Listed below are the maximum atomic orbital moment and maximum atomic spin moment of 6 aluminium-doped crystals. All values were calculated with PBEsol+SOC using VASP. Prior to these calculations, the structures had been relaxed with r2SCAN.

| crystal | crystal structure | defect | max. orbital moment of an atom (μB) | max. spin moment of an atom (μB) |
|---|---|---|---|---|
| GeNi2O4 | spinel | Al-doped, cell of 28 atoms | 0.140 | 1.5 |
| LiTaO3 | R3c | Al-doped, cell of 40 atoms | 0.003 | 0.5 |
| Y2ZnNiO6 | R-3 | Al-doped, cell of 40 atoms | 0.018 | 0.2 |
| Co3Si | P6_3/mmc | Al-doped, cell of 24 atoms | 0.047 | 1.1 |
| NiMoO4 | P2/c | Al-doped, cell of 24 atoms | 0.135 | 1.3 |
| PbO2 | Pbcn | Al-doped, cell of 24 atoms | 0.003 | 0.4 |

For the 3 crystals that contain nickel, the maximum atomic orbital moment averages 0.098 μB. The remaining crystals average 0.018 μB. Crystals with a larger maximum atomic spin moment tend to have a larger maximum atomic orbital moment as well. An exception is Al-doped LiTaO3: its maximum atomic spin moment is larger than that of Al-doped Y2ZnNiO6 (0.5 μB against 0.2 μB), yet its maximum atomic orbital moment is smaller (0.003 μB against 0.018 μB).